# Worked example: mean nearest-neighbour distance, density of states near the Fermi level and density of crystals of space group Cm

Using VASP 6.6.1 with PBE+D3(BJ), mean nearest-neighbour distance, density of states near the Fermi level and density were computed for 16 crystals of space group Cm, and these values make up the table below. Unlike the other columns, the mean atomic mass comes from the chemical formula, not from the calculations.

| crystal | mean atomic mass (u) | mean nearest-neighbour distance (Å) | DOS within 0.2 eV of the Fermi level (states/eV per atom) | density (g/cm³) |
|---|---|---|---|---|
| As2P5Cl3 | 41.11 | 2.3808 | 0.230 | 3.093 |
| V2AsPS6 | 40.01 | 2.2265 | 0.512 | 3.445 |
| VInP2Cl2 | 49.77 | 2.3943 | 0.516 | 3.506 |
| Ag2PS4N | 48.62 | 2.0314 | 0.395 | 4.339 |
| VInSe2S2 | 64.64 | 2.4337 | 0.265 | 4.928 |
| ZrTaSnS6 | 64.80 | 2.4991 | 0.244 | 5.076 |
| NbMo2S6 | 53.02 | 2.4070 | 0.370 | 5.077 |
| Ti2As3P2I3 | 76.31 | 2.4432 | 0.415 | 5.215 |
| Zr2TiSe5S | 73.03 | 2.5720 | 0.144 | 5.346 |
| Zn2Sn2Te3Se3 | 98.79 | 2.6036 | 0.359 | 5.871 |
| NbWS4 | 67.50 | 2.4173 | 0.447 | 6.309 |
| Cd2SbPTe6 | 114.32 | 2.7447 | 0.380 | 6.449 |
| ZrMoSe4 | 83.84 | 2.5751 | 0.570 | 6.499 |
| NbWTe4 | 131.19 | 2.7318 | 0.518 | 8.828 |
| Pt2Se3S | 109.86 | 2.4669 | 0.191 | 9.507 |
| Re3TeSe4S | 114.91 | 2.4725 | 0.419 | 9.569 |

Next, set mean nearest-neighbour distance against mean atomic mass. On the whole, the crystals with a larger mean nearest-neighbour distance are those with a higher mean atomic mass. Against the tendency, ZrTaSnS6 combines a larger mean nearest-neighbour distance than Ti2As3P2I3 (2.4991 Å against 2.4432 Å) with a mean atomic mass that is lower (64.80 u against 76.31 u).